Gap between filled and empty levels and maximum atomic spin moment of point defects in crystals that contain nitrogen from calculation

For 10 point defects in crystals that contain nitrogen, the gap between filled and empty levels and maximum atomic spin moment given below were calculated with PBE using ABINIT.

```json
[
  {"crystal": "Si3N4", "crystal structure": "I-43d", "defect": "Si vacancy, cell of 27 atoms", "gap between filled and empty levels (eV)": 0.000, "max. spin moment of an atom (μB)": 0.58},
  {"crystal": "Sc3AlIn2N6", "crystal structure": "P3m1", "defect": "In vacancy (site 2 of 2), cell of 35 atoms", "gap between filled and empty levels (eV)": 0.175, "max. spin moment of an atom (μB)": 0.71},
  {"crystal": "Zr3Si3N8", "crystal structure": "R3", "defect": "B-doped, cell of 28 atoms", "gap between filled and empty levels (eV)": 0.268, "max. spin moment of an atom (μB)": 0.49},
  {"crystal": "ZrSi5N8", "crystal structure": "I-4", "defect": "N interstitial, cell of 29 atoms", "gap between filled and empty levels (eV)": 0.321, "max. spin moment of an atom (μB)": 0.36},
  {"crystal": "Al5GaN6", "crystal structure": "R3", "defect": "Mg-doped, cell of 48 atoms", "gap between filled and empty levels (eV)": 0.000, "max. spin moment of an atom (μB)": 0.11},
  {"crystal": "Si3GeSn2N8", "crystal structure": "Pm", "defect": "6.25% C", "gap between filled and empty levels (eV)": 0.691, "max. spin moment of an atom (μB)": 0.57},
  {"crystal": "AlBN2", "crystal structure": "P-4m2", "defect": "Al vacancy, cell of 31 atoms", "gap between filled and empty levels (eV)": 0.000, "max. spin moment of an atom (μB)": 0.21},
  {"crystal": "ScAlN2", "crystal structure": "P3m1", "defect": "far pair of S dopants, cell of 36 atoms", "gap between filled and empty levels (eV)": 0.000, "max. spin moment of an atom (μB)": 0.14},
  {"crystal": "Si2GeN4", "crystal structure": "Pm", "defect": "Si vacancy (site 1 of 4), cell of 27 atoms", "gap between filled and empty levels (eV)": 0.000, "max. spin moment of an atom (μB)": 0.80},
  {"crystal": "Si4GeSnN8", "crystal structure": "Pm", "defect": "N-on-Si antisite (site 4 of 4), cell of 28 atoms", "gap between filled and empty levels (eV)": 0.448, "max. spin moment of an atom (μB)": 0.39}
]
```

A mean gap between filled and empty levels of 0.380 eV holds for the 3 crystals that contain germanium, against 0.109 eV for the rest. No clear link between gap between filled and empty levels and maximum atomic spin moment can be seen in these values.